## Table of band gap and ionisation energy for films that contain sulfur

This page collects calculated band gap and ionisation energy for 8 films that contain sulfur. The calculations used PBE in VASP 6.6.1.

```
crystal            crystal structure    film  band gap (eV)  ionisation energy (eV)
SiS2(110)                      I-42d   9.5 Å           2.45                   6.750
Cd4SeS3(010)                      Cm   6.4 Å           1.92                   6.001
MgZn3Se2S2(11-20)               P3m1  10.0 Å           2.18                   5.862
KLi2PS4(100)                   I-42m  13.0 Å           2.48                   5.827
GaCuS2(110)                    I-42d   3.8 Å           2.14                   5.754
As2Te2S(010)                    C2/m   3.9 Å           0.98                   5.158
Ge2TeS(010)                       Cm  12.1 Å           0.94                   4.996
Pb2SeS(110)                     P4mm  12.3 Å           1.21                   4.520
```

- In this table, ionisation energy and band gap tend to rise together.
- The tendency does not hold for Cd4SeS3(010) compared with KLi2PS4(100). Cd4SeS3(010) has the higher ionisation energy, 6.001 eV against 5.827 eV. Its band gap of 1.92 eV is still smaller than the 2.48 eV of KLi2PS4(100).
- The band gap ranges from 0.94 eV for Ge2TeS(010) to 2.48 eV for KLi2PS4(100).